### Results for crystals of three elements: mean nearest-neighbour distance, density and formation energy

For 9 crystals of three elements, the table gives the mean nearest-neighbour distance, density and formation energy, all calculated in Quantum ESPRESSO at the PBEsol level.

| crystal | mean nearest-neighbour distance (Å) | density (g/cm³) | formation energy (eV/atom) |
|---|---|---|---|
| NaInSi (P4/nmm) | 2.869 | 3.79 | 0.0535 |
| Al3Sb2P (P3m1) | 2.522 | 3.78 | −0.2049 |
| TaNb3S8 (P2/m) | 2.419 | 5.24 | −0.9756 |
| Mg6AsP3 (R-3m) | 2.593 | 2.38 | −0.4635 |
| Nb5VN6 (P-6) | 2.060 | 7.64 | −1.3094 |
| AlIn3Sb4 (Cm) | 2.739 | 5.39 | −0.0775 |
| MgZn3O4 (R-3m) | 2.121 | 6.14 | −1.7191 |
| LaInO3 (Pnma) | 2.201 | 7.22 | −2.5687 |
| YSc6N7 (R-3m) | 2.255 | 4.68 | −2.0470 |

At 7.64 g/cm³, the density of Nb5VN6 is the highest density here. The lowest density is that of Mg6AsP3, at 2.38 g/cm³. On the whole, a larger mean nearest-neighbour distance goes along with a lower density in this table. Not every pair fits. The mean nearest-neighbour distance of NaInSi is larger than that of Mg6AsP3 (2.869 Å against 2.593 Å), and still the density of NaInSi is higher (3.79 g/cm³ against 2.38 g/cm³).